# Calculated band gap and mean nearest-neighbour distance for films that contain gallium

Here are 15 films that contain gallium, and for each one we've got the band gap and mean nearest-neighbour distance, computed with vdW-DF-C09 using SIESTA 5.4.2.

| crystal | crystal structure | film | band gap (eV) | mean nearest-neighbour distance (Å) |
|---|---|---|---|---|
| GaAgSe2(110) | I-42d | 6.3 Å | 1.512 | 2.4529 |
| GaAs(110) | zinc blende | 16.1 Å | 0.815 | 2.4686 |
| Li5Ga5Te8S2(11-20) | – | 11 Å, S at the surface | 0.769 | 2.4844 |
| Li5Ga5Te8Se2(11-20) | – | 11 Å, Se at the surface | 0.715 | 2.5369 |
| LiGaTe2(11-20) | – | 11 Å, Te at the surface | 0.638 | 2.6046 |
| Ga5Bi2Sb3(100) | – | 14 Å, Bi at the surface | 0.000 | 2.8539 |
| Ga4Ni3(110) | C2/m | 10.9 Å | 0.000 | 2.3924 |
| LaAlGa(100) | – | 13 Å, Al at the surface | 0.000 | 2.8424 |
| Ga5Sb3P2(100) | – | 14 Å, P at the surface | 0.000 | 2.6470 |
| LaGa2(001) | Imma | 4.2 Å | 0.000 | 2.7940 |
| La3Al2Ga3Sn(100) | – | 13 Å, Sn at the surface | 0.000 | 2.8623 |
| La3Al2Ga3In(100) | – | 13 Å, In at the surface | 0.000 | 2.8632 |
| La3ZnAl2Ga3(100) | – | 13 Å, Zn at the surface | 0.000 | 2.8285 |
| GaSb(100) | – | 14 Å, Sb at the surface | 0.000 | 2.8334 |
| Ga5Sb3As2(100) | – | 14 Å, As at the surface | 0.000 | 2.7119 |

The largest mean nearest-neighbour distance in the table belongs to La3Al2Ga3In(100), at 2.8632 Å, and the smallest to Ga4Ni3(110), at 2.3924 Å. Crystals with a larger mean nearest-neighbour distance mostly have a smaller band gap. LiGaTe2(11-20) and Ga4Ni3(110) don't follow the trend. The mean nearest-neighbour distance of LiGaTe2(11-20) is 2.6046 Å, that of Ga4Ni3(110) 2.3924 Å, yet LiGaTe2(11-20) has the larger band gap: 0.638 eV against 0.000 eV. If you only looked at mean nearest-neighbour distance, you'd call GaAgSe2(110) (2.4529 Å) and GaAs(110) (2.4686 Å) alike. Their band gap of 1.512 eV and 0.815 eV says otherwise.